We calculated the mean nearest-neighbour distance and density of states near the Fermi level of 8 crystals that contain tungsten with PBEsol, using GPAW, and collect the results here.

```
crystal    structure  mean nearest-neighbour distance (Å)  DOS within 0.2 eV of the Fermi level (states/eV per atom)
WMoSiC          P3m1                                 2.28                                                        0.4
TaW6Mo          P2/m                                 2.72                                                        0.4
TaCo6W         P-6m2                                 2.46                                                        1.0
Nb4WCN4         P3m1                                 2.19                                                        0.2
WN       zinc blende                                 2.00                                                        0.9
Co5IrW2         Amm2                                 2.50                                                        0.8
WMoO4           Cmmm                                 1.96                                                        0.3
Ti2W2CN        I-4m2                                 2.03                                                        0.8
```

Of all the crystals listed, TaCo6W has the highest density of states near the Fermi level (1.0 states/eV per atom) and Nb4WCN4 the lowest (0.2 states/eV per atom). Knowing the mean nearest-neighbour distance of a crystal here tells you little about its density of states near the Fermi level. Averaged over the 3 crystals that contain molybdenum, the density of states near the Fermi level is 0.4 states/eV per atom. For the rest of the table it is 0.7 states/eV per atom.